Values of effective electron mass and band gap for 11 crystals of three elements are given below. They were calculated with VASP 6.6.1 at the LAK level. Structures were taken from an earlier relaxation with r2SCAN. Mean atomic mass comes from the chemical formula, not from the calculations.

| crystal | structure | mean atomic mass (u) | electron mass (mₑ) | band gap (eV) |
|---|---|---|---|---|
| HfNbO4 | C2/m | 55.9 | 1.537 | 0.497 |
| Sn4Se5S3 | Cm | 80.5 | 0.364 | 0.995 |
| HfSi4C5 | R3m | 35.1 | 0.508 | 1.616 |
| NbV3O10 | Pm | 29.0 | 1.308 | 1.642 |
| K3MoF6 | Fm-3m | 32.7 | 0.564 | 2.138 |
| HfTi3O8 | C222 | 37.5 | 0.774 | 2.829 |
| Y2Zr2O7 | Fd-3m | 42.9 | 0.784 | 3.514 |
| ZrHf3O8 | Immm | 62.9 | 0.899 | 4.402 |
| La2Zr2O7 | Fd-3m | 52.0 | 1.141 | 4.667 |
| Zr3HfO8 | C222 | 48.3 | 0.672 | 4.687 |
| TiGe2O6 | C2 | 32.1 | 1.172 | 4.901 |

In this table the mean atomic mass and the effective electron mass show no clear relation. The largest effective electron mass is found for HfNbO4, with 1.537 mₑ. The smallest is found for Sn4Se5S3, with 0.364 mₑ. Mean effective electron mass: 1.036 mₑ for the 8 crystals that contain oxygen, 0.479 mₑ for the rest.